The table below lists the gap between filled and empty levels and defect formation energy of 9 point defects in crystals that contain oxygen. All values were calculated with PW91 in SIESTA 5.4.2.

| crystal | crystal structure | defect | gap between filled and empty levels (eV) | defect formation energy (eV) |
|---|---|---|---|---|
| SrMoO4 | I4_1/a | Sr vacancy, cell of 23 atoms | 0.000 | 11.239 |
| Mg2ZnCdO4 | P3m1 | Cd vacancy, cell of 31 atoms | 0.042 | 4.963 |
| TiO2 | P4_2/mnm | O interstitial, cell of 25 atoms | 2.050 | 1.890 |
| CaMgZnO3 | P3m1 | Zn vacancy, cell of 23 atoms | 0.103 | 5.491 |
| LiPbIO | C2/m | I vacancy, cell of 23 atoms | 0.000 | 3.284 |
| MgZn5O6 | P3m1 | O vacancy (site 2 of 6), cell of 35 atoms | 1.359 | 4.121 |
| SnO2 | P4_2/mnm | Li interstitial, cell of 25 atoms | 0.000 | −1.798 |
| ZrHfO4 | P-4m2 | Hf vacancy, cell of 23 atoms | 0.201 | 16.104 |
| WMoO6 | P4mm | W-on-Mo antisite, cell of 32 atoms | 0.136 | −0.956 |

If you sort the entries by defect formation energy, the gap between filled and empty levels does not follow any clear pattern.